### Calculated electron affinity, band gap and ionisation energy of films with (11-20) faces

The electron affinity, band gap and ionisation energy given here for 15 films with (11-20) faces are results of HSE06 calculations run in VASP. All crystal structures had previously been relaxed using PBEsol.

| crystal | crystal structure | film | electron affinity (eV) | band gap (eV) | ionisation energy (eV) |
|---|---|---|---|---|---|
| GaInAsP(11-20) | R3m | 6.1 Å | 4.5 | 0.93 | 5.466 |
| NaSnN(11-20) | P6_3mc | 5.0 Å | 3.1 | 1.00 | 4.092 |
| InAs(11-20) | wurtzite | 12.9 Å | 4.0 | 1.37 | 5.344 |
| AlIn2SbAs2(11-20) | P3m1 | 8.7 Å | 3.7 | 1.63 | 5.339 |
| HgCdTe2(11-20) | – | 9 Å, Te at the surface | 3.9 | 1.64 | 5.514 |
| SiSnC(11-20) | P3m1 | 3.6 Å | 3.8 | 1.77 | 5.550 |
| GaIn2As2P(11-20) | P3m1 | 8.3 Å | 3.6 | 1.82 | 5.439 |
| GaInSb2(11-20) | P3m1 | 4.5 Å | 3.5 | 1.90 | 5.446 |
| Al3GaSb4(11-20) | R3m | 4.4 Å | 3.5 | 1.94 | 5.477 |
| Si(11-20) | P6_3/mmc | 7.6 Å, H-capped | 3.0 | 2.38 | 5.351 |
| Zn7Al7As2P5S7(11-20) | – | 13 Å, As at the surface | 3.8 | 2.54 | 6.328 |
| BaNiO3(11-20) | P6_3mc | 11.2 Å | 3.7 | 2.67 | 6.407 |
| Zn2TeSe(11-20) | P3m1 | 6.2 Å | 3.1 | 3.01 | 6.154 |
| SnC(11-20) | wurtzite | 5.3 Å, H-capped | 1.6 | 3.92 | 5.559 |
| ScZnAlO4(11-20) | R3m | 8.0 Å | 2.2 | 4.77 | 6.992 |

As a tendency, the band gap increases with the ionisation energy. An exception appears when HgCdTe2(11-20) is compared with Si(11-20). With an ionisation energy of 5.514 eV against 5.351 eV, HgCdTe2(11-20) has the higher ionisation energy, while its band gap (1.64 eV) is smaller than that of Si(11-20) (2.38 eV). GaInAsP(11-20) and AlIn2SbAs2(11-20) also depart from the tendency. Although GaInAsP(11-20) has the higher ionisation energy of the two (5.466 eV against 5.339 eV), its band gap of 0.93 eV is smaller than the 1.63 eV found for AlIn2SbAs2(11-20). Of all entries, ScZnAlO4(11-20) has the largest band gap (4.77 eV) and GaInAsP(11-20) the smallest band gap (0.93 eV). The mean band gap is 3.44 eV for the 3 crystals that contain zinc and 1.91 eV for the others. The ionisation energy is almost equal for GaInAsP(11-20) and SnC(11-20), at 5.466 eV and 5.559 eV. Their band gaps differ clearly, at 0.93 eV and 3.92 eV.